**Calculated mean nearest-neighbour distance and density of crystals of space group I4_1/amd**

For 14 crystals of space group I4_1/amd, we calculated the mean nearest-neighbour distance and density with SevenNet-0, using SevenNet 0.13.0, and the results are collected in the table below.

| crystal | mean nearest-neighbour distance (Å) | density (g/cm³) |
|---|---|---|
| SrSi2 | 2.6001 | 3.4 |
| LuVS4 | 2.2507 | 4.1 |
| ZrO2 | 2.0993 | 4.6 |
| ZrSiSe4 | 2.3678 | 4.7 |
| NbBO4 | 1.5801 | 5.0 |
| Cu2GeO4 | 1.8385 | 5.4 |
| Li2AgSn2 | 2.7756 | 5.5 |
| BaCu2O2 | 2.0141 | 5.8 |
| ThSiO4 | 1.7745 | 6.5 |
| ThGeO4 | 1.8768 | 6.9 |
| NaTmO2 | 2.2637 | 7.0 |
| NdAgO2 | 2.4101 | 7.3 |
| ThGe2 | 2.7526 | 9.0 |
| FePt | 2.6840 | 15.0 |

Among these crystals, FePt has the highest density at 15.0 g/cm³, while SrSi2 has the lowest at 3.4 g/cm³. Across these crystals, knowing the density says little about the mean nearest-neighbour distance. The density of Cu2GeO4 (5.4 g/cm³) is close to that of Li2AgSn2 (5.5 g/cm³), whereas their mean nearest-neighbour distance is clearly different (1.8385 Å and 2.7756 Å).